Calculations with r2SCAN+D3(BJ) in GPAW have now been completed for 7 crystals of three elements, and the table presents the resulting density of states near the Fermi level and Fermi velocity. Prior to these calculations, the crystal structures had been relaxed with PBE+D3(BJ). The column for mean atomic mass requires no calculation, since it is determined by the formula.

```
crystal  structure  DOS within 0.2 eV of the Fermi level (states/eV per atom)  mean atomic mass (u)  mean Fermi velocity (×10⁵ m/s)
SrGeAs2       P3m1                                                       0.47                 77.52                           1.916
ZnGeN2       P-6m2                                                       0.33                 41.51                           3.366
ZnSnN2       P-6m2                                                       0.24                 53.03                           2.838
InAuO2        P4mm                                                       0.47                 85.95                           5.157
CuHgBr2      P-4m2                                                       0.58                105.99                           2.478
AuSbS2        P4mm                                                       0.22                 95.71                          10.870
In2BiSb       P4mm                                                       0.23                140.09                           6.904
```

On the whole, Fermi velocity and density of states near the Fermi level move in opposite directions across the table, although individual crystals depart from this. One departure from the trend concerns InAuO2 and ZnSnN2. With a Fermi velocity of 5.157 ×10⁵ m/s, InAuO2 lies above ZnSnN2 at 2.838 ×10⁵ m/s, but its density of states near the Fermi level, 0.47 states/eV per atom, is higher than that of ZnSnN2, 0.24 states/eV per atom. The values of Fermi velocity are bounded by those of AuSbS2 and SrGeAs2, at 10.870 ×10⁵ m/s and 1.916 ×10⁵ m/s respectively.